**Computed values of density of states near the Fermi level and Fermi velocity for crystals that contain titanium**

My calculations with LDA in GPAW 26.7.0 gave the density of states near the Fermi level and Fermi velocity of the 12 crystals that contain titanium shown in the table. Before these calculations, I had relaxed the crystal structures with PBEsol.

| crystal | structure | DOS within 0.2 eV of the Fermi level (states/eV per atom) | mean Fermi velocity (×10⁵ m/s) |
|---|---|---|---|
| TiCo2Ni | P4/mmm | 1.138 | 2.194 |
| TiAl | WC type | 1.259 | 2.916 |
| TiPt | Pmma | 1.024 | 3.360 |
| TiNi | CsCl type | 1.370 | 3.463 |
| TiZn3 | Cu3Au type | 0.777 | 3.562 |
| TiPd | CsCl type | 1.532 | 3.636 |
| TiRh2W | P4/mmm | 0.890 | 3.897 |
| TiPd | P4/mmm | 1.165 | 3.926 |
| TiW3 | Cmmm | 0.777 | 4.711 |
| TiMoC2 | P4/mmm | 0.406 | 6.282 |
| TiTaC2 | R-3m | 0.298 | 6.696 |
| HfTiN2 | P4/mmm | 0.394 | 7.612 |

As far as I can see, the density of states near the Fermi level tends to be lower where the Fermi velocity is higher, with some exceptions. For TiPd (CsCl type) and TiCo2Ni, the relation is reversed. The Fermi velocity of TiPd (CsCl type) is higher (3.636 ×10⁵ m/s against 2.194 ×10⁵ m/s), but its density of states near the Fermi level is higher (1.532 states/eV per atom against 1.138 states/eV per atom).